Table 1 lists the distance to the site's neighbours and change in volume per atom of 18 point defects in crystals that contain tungsten, calculated at the MACE-MPA-0+D3(BJ) level with MACE.

```
crystal     crystal structure                                              defect  mean distance to neighbours (Å)  change in volume (%)
W4Te3Se5                 P3m1                                               20% I                            2.729                  3.87
WMo3Te2Se6               P3m1                           I-doped, cell of 36 atoms                            2.758                  1.11
W4SeS7                   P3m1                          As-doped, cell of 48 atoms                            2.562                 -0.33
WMoSe2S2                P-6m2                          Bi-doped, cell of 24 atoms                            2.668                  4.01
WSe2                 P6_3/mmc  12.5% Ta, +0.8% biaxial strain in the (0001) plane                            2.572                 -0.13
WMoTe2Se2                P3m1                          As-doped, cell of 24 atoms                            2.560                 -1.41
WMoSeS3                  P3m1                          Nb-doped, cell of 36 atoms                            2.506                  0.54
WMo3Se3S5                  Pm                          As-doped, cell of 24 atoms                            2.542                  0.55
W4TeSe7                    Pm                                              25% Bi                            2.924                  5.95
W2TeSe2S                 P3m1                          Br-doped, cell of 24 atoms                            2.712                  1.98
WMoSe4                  P-3m1                                            16.7% Sb                            2.689                  1.18
WMoSe3S                  P3m1                                              25% Bi                            2.820                  3.00
SrWO4                  I4_1/a                                             12.5% N                            1.828                 -0.07
WS2                  P6_3/mmc                                            12.5% Al                            2.387                  0.92
WMo3Se2S6                Pmm2                          Br-doped, cell of 24 atoms                            2.624                  1.76
MgZnW2O8                   P2                          Nb-doped, cell of 24 atoms                            2.045                  0.51
W4Se5S3                  P3m1                          As-doped, cell of 36 atoms                            2.545                 -0.33
W4Se3S5                  P3m1                          Mo-doped, cell of 36 atoms                            2.466                  0.00
```

Across the table, change in volume per atom and distance to the site's neighbours broadly rise together. Exceptions do occur. WS2 with 12.5% Al has a larger change in volume per atom than As-doped W4SeS7 (0.92 % against -0.33 %), yet its distance to the site's neighbours is smaller (2.387 Å against 2.562 Å). The distance to the site's neighbours ranges from 1.828 Å for SrWO4 with 12.5% N to 2.924 Å for W4TeSe7 with 25% Bi.